### Calculated distance to the site's neighbours and change in volume per atom of point defects in crystals that contain silicon

The following table gives distance to the site's neighbours and change in volume per atom for each of 9 point defects in crystals that contain silicon, as calculated at the PW91 level in SIESTA.

```
crystal,crystal structure,defect,mean distance to neighbours (Å),change in volume (%)
HfSiO4,Cmmm,25% Cl,2.65,26.9
Mg2SiSnN4,I-4,"10% In, +3% biaxial strain in the (001) plane",2.26,1.9
Si4PbC5,I-4,5% N,1.98,-0.3
SiGe2Sn,P6_3mc,"25% Nb, +0.8% biaxial strain in the (0001) plane",2.56,0.0
Si4Ge3Sn3,Imm2,12.5% Ga,2.59,0.6
Ti3NbSi4,Pmmm,"8.33% Hf, +1% biaxial strain in the (001) plane",2.84,0.7
BaNaLi4Si2,Pmm2,25% Ga,2.73,-2.7
SiC,P3m1,20% B,2.03,4.3
SiGe,C2/m,"25% N, −1% biaxial strain in the (11-20) plane",2.15,-3.1
```

Among these crystals, Ti3NbSi4 with 8.33% Hf has the largest distance to the site's neighbours (2.84 Å), while Si4PbC5 with 5% N has the smallest (1.98 Å). No clear connection between the change in volume per atom and the distance to the site's neighbours can be seen in these data.